Calculated values of lattice parameter a, density of states near the Fermi level and density for 10 crystals of space group Pm-3m that contain boron are collected in the table. All calculations used r2SCAN and were run in VASP.

```
crystal  a (Å)  DOS within 0.2 eV of the Fermi level (states/eV per atom)  density (g/cm³)
LaPd3B   4.392                                                        0.8              9.2
Ti3PbB   4.338                                                        0.7              7.4
KB6      4.213                                                        0.2              2.3
GdRh3B   4.198                                                        0.5             10.7
YRh3B    4.179                                                        0.7              9.3
LaB6     4.152                                                        0.1              4.7
ThB6     4.109                                                        0.2              7.1
ScRh3B   4.096                                                        0.6              8.8
YB6      4.090                                                        0.1              3.7
LuB6     4.068                                                        0.1              5.9
```

The smallest lattice parameter a, 4.068 Å, belongs to LuB6, and the largest, 4.392 Å, to LaPd3B. Ordered by density of states near the Fermi level, the crystals fall roughly into the same order of lattice parameter a. One departure from this trend concerns ScRh3B and KB6. Although the density of states near the Fermi level of ScRh3B is higher (0.6 states/eV per atom versus 0.2 states/eV per atom), its lattice parameter a is smaller (4.096 Å versus 4.213 Å).